## Point defects in crystals that contain titanium and their defect formation energy and density of states near the Fermi level

For 16 point defects in crystals that contain titanium we ran LDA calculations in VASP 6.6.1. The table shows the resulting defect formation energy and density of states near the Fermi level.

```
crystal     crystal structure                                                     defect  defect formation energy (eV)  DOS within 0.4 eV of the Fermi level (states/eV per atom)
HfTiC2                   R-3m                               Hf vacancy, cell of 27 atoms                          9.42                                                      0.281
Hf2TiAlC4                Pmmm                               Hf vacancy, cell of 31 atoms                          9.34                                                      0.348
TiIrO4                   Cmmm                               Ir vacancy, cell of 23 atoms                          3.91                                                      0.495
TiMoN2                  P-6m2                               Mo vacancy, cell of 35 atoms                          3.34                                                      0.444
HfTiN2                 P4/mmm                               Ti vacancy, cell of 31 atoms                          3.22                                                      0.381
TiMo                     Cmmm                               Ti vacancy, cell of 31 atoms                          2.69                                                      1.043
Ti4CN3                   Pmmm            C-on-N antisite (site 1 of 2), cell of 32 atoms                          2.43                                                      0.352
TiVSi4                   P2/c  Si vacancy (next to 5 Si, 2 Ti and 3 V), cell of 23 atoms                          2.35                                                      0.439
TiTaAl6                  Cmmm                               Ta vacancy, cell of 31 atoms                          2.22                                                      0.329
Hf3TiC4                  R-3m                 C vacancy (next to 6 Hf), cell of 31 atoms                          1.50                                                      0.191
TiAlWC                  P-3m1                                W vacancy, cell of 31 atoms                          1.15                                                      0.332
YTi2Ga4                I4/mmm                        Ti-on-Ga antisite, cell of 28 atoms                          1.15                                                      0.833
TiTaCo6                P4/mmm                        Ta-on-Ti antisite, cell of 32 atoms                          0.11                                                      1.129
HfTi2N2O                 I4mm                        Ti-on-Hf antisite, cell of 30 atoms                         -0.13                                                      0.452
ZrHf2TiSi8                 Pm          Zr-on-Hf antisite (site 2 of 2), cell of 24 atoms                         -0.23                                                      0.251
Ti4ZnSnN2               P-6m2                        Zn-on-Sn antisite, cell of 32 atoms                         -0.45                                                      0.493
```

Knowing the density of states near the Fermi level of one of these crystals tells you little about its defect formation energy. Compare the Ir vacancy in TiIrO4 and the Zn-on-Sn antisite in Ti4ZnSnN2. Their density of states near the Fermi level is close (0.495 states/eV per atom versus 0.493 states/eV per atom), while their defect formation energy is not (3.91 eV versus -0.45 eV). We consider neutral defects only, with energies for atoms exchanged with the pure elements.